Table: change in volume per atom, distance to the site's neighbours and substitution energy of selenium-doped crystals

The following 11 selenium-doped crystals were calculated with PET-OMat-S in UPET 0.3.1. The table gives their change in volume per atom, distance to the site's neighbours and substitution energy.

```
crystal    crystal structure                                                               defect  change in volume (%)  mean distance to neighbours (Å)  substitution energy (eV)
MgTe               NiAs type                                           Se-doped, cell of 48 atoms                -0.820                             2.87                    -0.598
GaSb             zinc blende                                           Se-doped, cell of 32 atoms                -0.310                             2.66                    -0.367
AlGaInP3                Imm2                                           Se-doped, cell of 30 atoms                 1.018                             2.63                    -0.134
PdTe2              CdI2 type                                           Se-doped, cell of 54 atoms                -0.514                             2.62                     0.153
GaAlAs2                I-4m2                                           Se-doped, cell of 32 atoms                 0.566                             2.59                    -0.189
AlGa2As2P               P3m1                                           Se-doped, cell of 24 atoms                 0.764                             2.58                    -0.079
AlP              zinc blende                                           Se-doped, cell of 32 atoms                 0.465                             2.53                    -0.045
ZrNbN2                 P-3m1                                           Se-doped, cell of 32 atoms                 4.403                             2.48                     4.103
FeP                     Pnma  Se-doped, +4.5% biaxial strain in the (001) plane, cell of 32 atoms                 0.333                             2.40                     1.183
SiO2                  P3_221                                           Se-doped, cell of 27 atoms                 3.419                             1.86                     7.851
ZnCN2                  I-42d                                           Se-doped, cell of 32 atoms                 5.201                             1.78                     2.073
```

Of the crystals in the table, Se-doped SiO2 has the highest substitution energy, at 7.851 eV, and Se-doped MgTe has the lowest substitution energy, at -0.598 eV. There is an inverse tendency: where the distance to the site's neighbours is larger, the substitution energy is usually lower. One exception is Se-doped PdTe2 compared with Se-doped AlGa2As2P. Its distance to the site's neighbours of 2.62 Å exceeds the 2.58 Å of Se-doped AlGa2As2P, while its substitution energy of 0.153 eV is higher than the -0.079 eV of Se-doped AlGa2As2P. A mean substitution energy of -0.192 eV is found for the 4 crystals that contain gallium. The other crystals average 2.103 eV.

Defect energies are given for neutral defects, with atoms exchanged with the pure elements.